## Calculated density and mean nearest-neighbour distance for crystals that contain nickel

Collected here are 19 crystals that contain nickel together with their density and mean nearest-neighbour distance, as calculated in the unnamed plane-wave code with PBEsol. Unlike the other columns, the mean atomic mass is not calculated but taken from the chemical formula.

```
crystal             density (g/cm³)  mean atomic mass (u)  mean nearest-neighbour distance (Å)
Ni2BC (P2_1/m)                  7.3                    35                                 1.81
K2NiF4 (I4/mmm)                 3.4                    30                                 2.17
Ni3RuSi8 (Pm-3m)                5.2                    42                                 2.35
Ti6Ni16Ge7 (Fm-3m)              8.1                    60                                 2.38
NiBiP (Pca2_1)                  9.3                   100                                 2.38
Ni2AsBr (P-6m2)                 7.2                    68                                 2.44
Mn3Co2Ni (P4/mmm)               8.3                    57                                 2.45
MnFeNi2 (Pmmm)                  8.7                    57                                 2.46
ZnCr2Ni3 (P4/mmm)               8.7                    58                                 2.46
Ni3Mo (Pmmn)                    9.9                    68                                 2.48
GaNi9Ge2 (P-3m1)                9.4                    62                                 2.49
AlNi6Bi (Pmm2)                 10.0                    74                                 2.50
NiCu2Ag (P3m1)                  9.7                    73                                 2.51
NiSb (NiAs type)                8.9                    90                                 2.56
Ti4NiCu5 (P4/mmm)               7.1                    57                                 2.56
MnNi2Sb (Heusler)               9.2                    74                                 2.58
In2Ni3Sn (P6/mmm)               8.7                    87                                 2.60
NiIr11 (P-6m2)                 21.7                   181                                 2.67
LuYNi2Sb2 (P-4m2)               8.6                   104                                 2.69
```

At 21.7 g/cm³, the density of NiIr11 is the highest in the table. At the other end stands K2NiF4, whose density of 3.4 g/cm³ is the lowest. On the whole, the mean atomic mass is higher where the density is higher, although the rule is not strict. Not every pair fits, however. Compared with LuYNi2Sb2, Ni3Mo has the higher density, 9.9 g/cm³ against 8.6 g/cm³, and still its mean atomic mass of 68 u is lower than the 104 u of LuYNi2Sb2. Density is the mean atomic mass divided by the volume per atom, so a crystal with heavier atoms can still be less dense if each atom takes up enough room. This is the case for LuYNi2Sb2, with 20.1 Å³ per atom against 11.4 Å³ for Ni3Mo.